## Summary of effective electron mass, density and mean nearest-neighbour distance across crystals of space group Cm

The table lists effective electron mass, density and mean nearest-neighbour distance for 10 crystals of space group Cm, calculated with PBE in GPAW.

| crystal | electron mass (mₑ) | density (g/cm³) | mean nearest-neighbour distance (Å) |
|---|---|---|---|
| Li4SiGeS6 | 0.811 | 2.2 | 2.2516 |
| TiSiN2O | 1.852 | 3.0 | 1.7361 |
| YAl3P2N2 | 0.351 | 3.2 | 2.0800 |
| Si9Ge5 | 0.257 | 3.4 | 2.3938 |
| ZrTi5N4O6 | 1.248 | 4.1 | 1.9765 |
| Al2In3As4P | 0.041 | 4.6 | 2.5009 |
| AlGa7As8 | 0.021 | 4.8 | 2.4925 |
| HfGeSn2O8 | 0.318 | 6.4 | 1.9964 |
| MgZrTa2O8 | 1.444 | 6.4 | 1.9539 |
| Hf2Si3GeN8 | 0.291 | 6.8 | 1.8703 |

- Of all entries, TiSiN2O has the largest effective electron mass at 1.852 mₑ, while AlGa7As8 has the smallest at 0.021 mₑ.
- Crystals with a larger effective electron mass mostly have a smaller mean nearest-neighbour distance.
- The comparison between Li4SiGeS6 and Hf2Si3GeN8 breaks the pattern. The effective electron mass is 0.811 mₑ for Li4SiGeS6 and 0.291 mₑ for Hf2Si3GeN8, but the mean nearest-neighbour distance of Li4SiGeS6, 2.2516 Å, is larger than the 1.8703 Å found for Hf2Si3GeN8.
- Of the entries, 4 contain oxygen. Their effective electron mass averages 1.216 mₑ, that of the others 0.295 mₑ.

PBE tends to give slightly too large volumes. The densities are correspondingly slightly too low. Caveat: the calculations say nothing on whether all these crystals can be made, and some are paper crystals only.